Calculations with PET-OMAD-S in UPET provided the surface energy and mean nearest-neighbour distance of the 14 films that contain phosphorus in the table.

| crystal | crystal structure | film | surface energy (J/m²) | mean nearest-neighbour distance (Å) |
|---|---|---|---|---|
| BaMg2P2(11-20) | P-3m1 | 11.0 Å | 0.79 | 2.6840 |
| Nb2As3P(010) | Cm | 5.0 Å | 1.71 | 2.5048 |
| Li2AgP(0001) | P6_3/mmc | 11.5 Å | 0.44 | 2.4944 |
| TaNbP2(110) | Pmm2 | 10.5 Å | 2.48 | 2.4708 |
| AlTlAsP(11-20) | P3m1 | 6.2 Å | 0.51 | 2.4410 |
| NbPS(001) | Immm | 12.0 Å | 1.42 | 2.4382 |
| SrCuP(11-20) | P6_3/mmc | 4.1 Å | 0.96 | 2.4362 |
| Ga2SbP(11-20) | R3m | 8.3 Å | 0.53 | 2.4156 |
| Al5As3P2(010) | Cm | 7.9 Å | 0.86 | 2.3712 |
| HfCu2P2(0001) | P-3m1 | 12.1 Å | 0.80 | 2.3154 |
| In5P3N2(100) | Imm2 | 3.9 Å | 0.61 | 2.2411 |
| CuP2(001) | P2_1/c | 6.8 Å | 1.36 | 2.1743 |
| BP(10-10) | wurtzite | 13.8 Å | 1.75 | 1.9180 |
| AlBPN(11-20) | P3m1 | 6.3 Å | 1.45 | 1.6929 |

The surface energy ranges from 0.44 J/m² for Li2AgP(0001) to 2.48 J/m² for TaNbP2(110). Sorting the crystals by mean nearest-neighbour distance does not produce any clear ordering in surface energy. The mean nearest-neighbour distance is almost equal for Nb2As3P(010) and Li2AgP(0001), at 2.5048 Å and 2.4944 Å. The surface energy, in contrast, is 1.71 J/m² for Nb2As3P(010) and 0.44 J/m² for Li2AgP(0001). Grouping the table by whether the crystals contain niobium gives a mean surface energy of 1.87 J/m² for those 3 crystals and 0.91 J/m² for the others.